Crystals of space group R32 that contain oxygen: band gap, lattice parameter c and volume per atom

This table covers 6 crystals of space group R32 that contain oxygen. Their band gap, lattice parameter c and volume per atom were calculated with PBE+D3(BJ) using VASP 6.6.1.

```
crystal  band gap (eV)    c (Å)  volume per atom (Å³)
LiHN2O6           0.00  15.9598                   9.4
AgP2HO6           0.00  12.2966                   8.0
KP2HO6            0.20  12.2661                   8.1
CuP2HO6           0.00  12.1492                   7.4
NaP2HO6           1.78  11.9023                   7.4
LiP2HO6           3.18  11.8394                   6.8
```

The band gap and the lattice parameter c mostly move in opposite directions in this table. Compared with CuP2HO6, KP2HO6 has a larger band gap, 0.20 eV against 0.00 eV. Even so, its lattice parameter c of 12.2661 Å is larger than that of CuP2HO6, 12.1492 Å.